## Table of mean nearest-neighbour distance and formation energy for crystals of three elements

Calculated here with PET-OMAD-S in UPET: mean nearest-neighbour distance and formation energy of 9 crystals of three elements, one row per crystal.

| crystal | mean nearest-neighbour distance (Å) | formation energy (eV/atom) |
|---|---|---|
| Si5Ge6Pb (P-4m2) | 2.4313 | 0.088 |
| AuBiS2 (P3m1) | 2.5673 | 0.009 |
| MgGeAs2 (P3m1) | 2.4506 | -0.121 |
| MoSnSe4 (I-4) | 2.4030 | -0.148 |
| Ga4P3N (Cm) | 2.0880 | -0.208 |
| MgZn2Te3 (Imm2) | 2.6542 | -0.534 |
| BaLaBi (Imm2) | 3.4496 | -0.638 |
| Y3ZrB8 (P6/mmm) | 2.1126 | -0.737 |
| NbPbS2 (P6_3/mmc) | 2.5701 | -0.982 |

For this set, mean nearest-neighbour distance shows no obvious dependence on formation energy.